### Calculated gap between filled and empty levels and maximum atomic spin moment for point defects in crystals that contain zirconium

The following gap between filled and empty levels and maximum atomic spin moment of 14 point defects in crystals that contain zirconium were calculated with the unnamed plane-wave code at the PBEsol level.

| crystal | crystal structure | defect | gap between filled and empty levels (eV) | max. spin moment of an atom (μB) |
|---|---|---|---|---|
| Mg2ZrO4 | I-42d | 6.25% N | 1.12 | 0.59 |
| Zr2WMoO10 | Cm | 5% N | 0.49 | 0.41 |
| Zr3Ti2Pb5O15 | Cm | Al-doped, cell of 25 atoms | 0.42 | 0.09 |
| ZrTiO4 | Pmc2_1 | N-doped, cell of 24 atoms | 0.31 | 0.49 |
| BaZrO3 | cubic perovskite | 4.17% P | 0.18 | 0.43 |
| Ba2ZrHfO6 | P4/mmm | F interstitial, cell of 31 atoms | 0.15 | 0.49 |
| ZrSiO4 | I4_1/a | Sb-doped, cell of 48 atoms | 0.10 | 0.17 |
| Zr3HfS8 | P1 | F interstitial, cell of 25 atoms | 0.10 | 0.18 |
| ZrHf2TiO8 | I-4 | Ti vacancy, cell of 47 atoms | 0.09 | 0.58 |
| Zr3TiO8 | P-43m | 6.25% N | 0.00 | 0.41 |
| ZrTi3O8 | Pm | Ti interstitial, cell of 25 atoms | 0.00 | 0.64 |
| Ba2ZrTiO6 | Fm-3m | V-doped, cell of 40 atoms | 0.00 | 0.58 |
| Zr2SN2 | P6_3/mmc | Zr vacancy, cell of 39 atoms | 0.00 | 0.37 |
| ZrHfGe2O8 | I-4 | Al-doped, cell of 24 atoms | 0.00 | 0.10 |

In this set, gaps between filled and empty levels and maximum atomic spin moments vary without any clear connection. The Ti interstitial in ZrTi3O8 has the largest maximum atomic spin moment in the table (0.64 μB), and Al-doped Zr3Ti2Pb5O15 has the smallest maximum atomic spin moment (0.09 μB).